Sulfur vacancies in crystals that contain sulfur compared by maximum shift of a host atom, defect formation energy, outward shift of the neighbours and gap between filled and empty levels

For 9 sulfur vacancies in crystals that contain sulfur, the maximum shift of a host atom, defect formation energy, outward shift of the neighbours and gap between filled and empty levels were calculated with PBEsol using the unnamed code, and the results are collected below.

```
crystal     crystal structure                                     defect  max. shift of a host atom (Å)  defect formation energy (eV)  mean outward shift of neighbours (Å)  gap between filled and empty levels (eV)
HfSn3SeS7                 R3m  S vacancy (site 1 of 3), cell of 23 atoms                          0.505                         1.383                                  0.16                                      0.00
SnS2                        –         S vacancy, sheet, cell of 35 atoms                          0.564                         1.131                                  0.09                                      0.66
Li2S             antifluorite                S vacancy, cell of 47 atoms                          0.007                         4.698                                  0.01                                      1.19
WMo2S6                      –         S vacancy, sheet, cell of 35 atoms                          0.087                         2.970                                 −0.01                                      1.19
CdHgSeS                  Pmm2                S vacancy, cell of 31 atoms                          0.785                         1.954                                 −0.14                                      0.86
Zn3Cd4SeS6                R3m  S vacancy (site 5 of 6), cell of 41 atoms                          0.695                         3.786                                 −0.15                                      0.69
ZnS                    P6_3mc  S vacancy (site 1 of 2), cell of 31 atoms                          0.547                         2.107                                 −0.21                                      1.65
MgS                    P6_3mc  S vacancy (site 2 of 4), cell of 47 atoms                          0.307                         1.353                                 −0.22                                      1.98
Cd3Se2S                    Cm  S vacancy (site 1 of 2), cell of 35 atoms                          0.635                         2.767                                 −0.25                                      1.23
```

A larger outward shift of the neighbours tends to come with a smaller gap between filled and empty levels in this table. It does not hold for the S vacancy in Li2S and the S vacancy in Zn3Cd4SeS6. Here the crystal with the larger outward shift of the neighbours, the S vacancy in Li2S (0.01 Å against −0.15 Å), is also the one whose gap between filled and empty levels is larger (1.19 eV against 0.69 eV).